Crystals of space group Ima2 that contain arsenic: band gap, formation energy and lattice parameter a

The table below lists the band gap, formation energy and lattice parameter a of 8 crystals of space group Ima2 that contain arsenic, calculated with PBEsol in GPAW 26.7.0.

\begin{tabular}{lrrr}
\hline
crystal & band gap (eV) & formation energy (eV/atom) & a (Å) \\
\hline
Cs2SiAsP & 1.11 & -0.503 & 6.283 \\
GaB3SbAs3 & 0.20 & 0.206 & 7.221 \\
Al3BSbAs3 & 0.00 & -0.092 & 7.866 \\
Al2AsP & 1.13 & -0.497 & 7.889 \\
GaAlAs2 & 0.89 & -0.367 & 8.043 \\
Al3GaSbAs3 & 0.51 & -0.303 & 8.202 \\
Al3InSbAs3 & 0.61 & -0.277 & 8.338 \\
In2SbAs & 0.00 & -0.122 & 8.888 \\
\hline
\end{tabular}

Of the crystals in the table, 5 contain antimony. Their mean band gap is 0.26 eV, while that of the other crystals is 1.04 eV. Crystals with a higher formation energy tend to have a smaller band gap. The tendency does not hold for GaB3SbAs3 and In2SbAs. Although the formation energy of GaB3SbAs3 is higher (0.206 eV/atom, compared with -0.122 eV/atom), its band gap of 0.20 eV is larger than the 0.00 eV of In2SbAs. Measured band gaps are generally larger than those obtained with PBEsol. Calculations of this kind do not establish whether all of these crystals can be made, and some of them exist only on paper.